Summary of computed band gap, electron affinity and ionisation energy for films with (100) faces

The following table contains the calculated band gap, electron affinity and ionisation energy for 11 films with (100) faces. All values were obtained with PBE+D3(BJ) in CP2K. Structural relaxation had been carried out beforehand with PBE, and those structures were used without change.

| crystal | crystal structure | film | band gap (eV) | electron affinity (eV) | ionisation energy (eV) |
|---|---|---|---|---|---|
| CsCSN(100) | – | 8 Å, S at the surface | 4.026 | 1.359 | 5.4 |
| LaLuO3(100) | Pnma | 6.0 Å | 2.907 | 2.181 | 5.1 |
| CsLiTeO4(100) | I-4 | 12.1 Å | 2.714 | 3.893 | 6.6 |
| SnSiO4(100) | P2_1 | 9.3 Å | 2.555 | 5.535 | 8.1 |
| Al5P4N(100) | Imm2 | 3.7 Å | 2.156 | 3.835 | 6.0 |
| Zn5TeSe2S2(100) | I-4m2 | 8.1 Å | 1.487 | 3.789 | 5.3 |
| Na4AgCl5(100) | Immm | 6.0 Å | 1.469 | 3.510 | 5.0 |
| AlIn4P5(100) | I-4 | 13.9 Å | 1.016 | 3.352 | 4.4 |
| LaCuSO(100) | P4/nmm | 6.0 Å | 0.957 | 2.668 | 3.6 |
| Bi2Se3(100) | Pnma | 17.5 Å | 0.954 | 4.383 | 5.3 |
| GaInN2(100) | Pmn2_1 | 6.8 Å | 0.894 | 4.656 | 5.5 |

The largest electron affinity in the set belonged to SnSiO4(100), at 5.535 eV, while CsCSN(100) had the smallest electron affinity, at 1.359 eV. When the crystals were compared pairwise, the one with the larger electron affinity usually also had the higher ionisation energy. Compared with CsCSN(100), Na4AgCl5(100) had a larger electron affinity (3.510 eV against 1.359 eV) but a lower ionisation energy (5.0 eV against 5.4 eV), contrary to the trend. An additional deviation was observed between AlIn4P5(100) and LaLuO3(100). Compared with LaLuO3(100), AlIn4P5(100) showed a larger electron affinity (3.352 eV against 2.181 eV), while its ionisation energy was lower (4.4 eV against 5.1 eV). Grouping the crystals showed that the 3 that contain sulfur had an average electron affinity of 2.605 eV, while the remaining ones had an average of 3.918 eV.